## Crystals that contain aluminium, Young's modulus and Poisson's ratio

The 12 crystals that contain aluminium in the table are listed with their Young's modulus and Poisson's ratio. These were obtained from calculations with PET-OMat-S in UPET 0.3.1.

```
crystal	structure	Young's modulus (GPa)	Poisson's ratio
Sc2AlGaN4	Cm	301	0.2460
TaAlCoRu	Pmmm	223	0.3206
Ti2Ta2Al5Ni	P4mm	182	0.2728
Al2Ni3Cu3	Pmm2	154	0.3382
Li2AlGaO4	Pmn2_1	134	0.2627
Al5As2N3	I-4m2	131	0.3172
AlGa2In2P5	I-4m2	98	0.2638
Al2SbAs	Pca2_1	82	0.2618
Al5Ga6InSb9As3	Cm	72	0.2484
AlGa2InSb4	Pmm2	61	0.2578
AlGaIn2Sb4	Cm	56	0.2692
SrAlGa3	I-4m2	47	0.3448
```

Between the Young's modulus and the Poisson's ratio there is no clear relation in this data.